## Data set: electron affinity, band gap and ionisation energy of films with (10-10) faces

Each row holds one of 12 films with (10-10) faces, with its electron affinity, band gap and ionisation energy as calculated by r2SCAN in VASP. The calculations start from structures already relaxed with PBEsol.

| crystal | crystal structure | film | electron affinity (eV) | band gap (eV) | ionisation energy (eV) |
|---|---|---|---|---|---|
| InN(10-10) | wurtzite | 12.3 Å | 4.898 | 0.368 | 5.265 |
| K2Sn2SbAs(10-10) | – | 7 Å, Sb at the surface | 3.007 | 0.452 | 3.458 |
| Li6SbAs(10-10) | R-3m | 6.5 Å | 2.588 | 0.804 | 3.393 |
| KMgSb(10-10) | P6_3mc | 4.2 Å | 2.327 | 1.234 | 3.561 |
| ZnO(10-10) | wurtzite | 11.2 Å | 4.727 | 1.266 | 5.993 |
| Zn3TeS2(10-10) | – | 10 Å, Te at the surface | 3.227 | 1.295 | 4.522 |
| Mg2Zn3SnO6(10-10) | – | 10 Å, Sn at the surface | 4.210 | 1.326 | 5.536 |
| SnO2(10-10) | P3_121 | 10.6 Å | 6.295 | 1.746 | 8.041 |
| AlAs(10-10) | wurtzite | 10.4 Å | 3.745 | 1.884 | 5.628 |
| GaN(10-10) | wurtzite | 11.0 Å | 3.900 | 1.971 | 5.870 |
| ZnS(10-10) | – | 10 Å, S at the surface | 3.320 | 2.874 | 6.194 |
| SiC(10-10) | wurtzite | 5.3 Å, H-capped | 1.435 | 3.829 | 5.264 |

A higher ionisation energy generally goes with a larger electron affinity in this table. ZnS(10-10) breaks the pattern relative to InN(10-10). Its ionisation energy is higher (6.194 eV against 5.265 eV), while its electron affinity is smaller (3.320 eV against 4.898 eV). SiC(10-10) and K2Sn2SbAs(10-10) give another counterexample. Compared with K2Sn2SbAs(10-10), SiC(10-10) shows a higher ionisation energy (5.264 eV versus 3.458 eV) together with a smaller electron affinity (1.435 eV versus 3.007 eV). The 3 crystals that contain antimony have a mean ionisation energy of 3.471 eV. The others average 5.813 eV. The ionisation energy ranges from 3.393 eV for Li6SbAs(10-10) to 8.041 eV for SnO2(10-10).